## Calculated density of states near the Fermi level and change in volume per atom for nickel-doped crystals

For 18 nickel-doped crystals, the table reports the density of states near the Fermi level and change in volume per atom, computed at the r2SCAN+rVV10 level in the unnamed plane-wave code.

| crystal | crystal structure | defect | DOS within 0.4 eV of the Fermi level (states/eV per atom) | change in volume (%) |
|---|---|---|---|---|
| WSi2 | I4/mmm | Ni-doped, cell of 27 atoms | 0.151 | -0.6 |
| Ga3Pt2 | P-3m1 | Ni-doped, cell of 30 atoms | 0.212 | -1.4 |
| CoPtO2 | R-3m | Ni-doped, cell of 28 atoms | 0.240 | 0.7 |
| Sn | diamond | Ni-doped, cell of 32 atoms | 0.261 | -2.6 |
| Rh3Se8 | R-3 | Ni-doped, cell of 33 atoms | 0.266 | -0.3 |
| AlCuPt2 | P4/mmm | Ni-doped, cell of 32 atoms | 0.288 | -0.2 |
| VMoN2 | P6_3/mmc | Ni-doped, cell of 32 atoms | 0.424 | 0.5 |
| CuRh2Si | Heusler | Ni-doped, cell of 32 atoms | 0.444 | 0.0 |
| Y3Pd4 | R-3 | Ni-doped, cell of 28 atoms | 0.486 | -0.6 |
| InPd3 | I4/mmm | Ni-doped, cell of 32 atoms | 0.536 | -0.8 |
| Ir3W | P6_3/mmc | Ni-doped, cell of 24 atoms | 0.565 | -0.8 |
| V3Cu2 | I4/mmm | Ni-doped, cell of 25 atoms | 0.748 | -0.4 |
| CaRh2 | cubic Laves | Ni-doped, cell of 24 atoms | 0.867 | -0.9 |
| RhMo | R-3m | Ni-doped, −1% biaxial strain in the (0001) plane, cell of 32 atoms | 0.915 | -0.3 |
| Fe | hcp | Ni-doped, cell of 36 atoms | 0.932 | 22.0 |
| Ru | fcc | Ni-doped, cell of 27 atoms | 0.992 | -0.7 |
| CuPt7 | Fm-3m | Ni-doped, cell of 32 atoms | 1.113 | -1.0 |
| Rh | fcc | Ni-doped, cell of 27 atoms | 1.378 | -0.7 |

- These data do not suggest a clear dependence of the change in volume per atom on the density of states near the Fermi level.
- Of the crystals listed, Ni-doped Fe has the largest change in volume per atom (22.0 %) and Ni-doped Sn the smallest (-2.6 %).
- Although their density of states near the Fermi level is almost equal, 0.915 states/eV per atom for Ni-doped RhMo and 0.932 states/eV per atom for Ni-doped Fe, the change in volume per atom differs markedly: -0.3 % against 22.0 %.